The values in the table are computed ones: the maximum atomic spin moment, density and volume per atom of 6 crystals that contain nickel, from RPBE runs in VASP. The mean atomic mass is included for reference and is simply worked out from the formula of each crystal.

```
crystal             max. spin moment of an atom (μB)  density (g/cm³)  volume per atom (Å³)  mean atomic mass (u)
Co2Ni2Pt3Ru (P4mm)                             1.946             14.3                13.386                115.20
FeNi2Pt (P3m1)                                 2.834             11.8                13.005                 92.08
NiAg2Pd (Pmmm)                                 0.458              9.9                15.991                 95.21
FeNi4Ru3 (R-3m)                                2.707              9.9                12.512                 74.23
Fe2Co3Ni3 (P-4m2)                              2.811              8.5                11.398                 58.07
ScNi5 (P6/mmm)                                 0.413              7.0                13.289                 56.40
```

FeNi2Pt has the largest maximum atomic spin moment in the table, at 2.834 μB, and ScNi5 has the smallest maximum atomic spin moment, at 0.413 μB. There is a tendency in the table: a larger maximum atomic spin moment mostly comes with a smaller volume per atom. The tendency does not hold for Co2Ni2Pt3Ru and ScNi5. The maximum atomic spin moment of Co2Ni2Pt3Ru is larger, 1.946 μB compared with 0.413 μB, but its volume per atom, 13.386 Å³, is larger than that of ScNi5, 13.289 Å³. If we split the table into the 3 crystals that contain iron and the rest, the mean maximum atomic spin moment comes out at 2.784 μB and 0.939 μB respectively.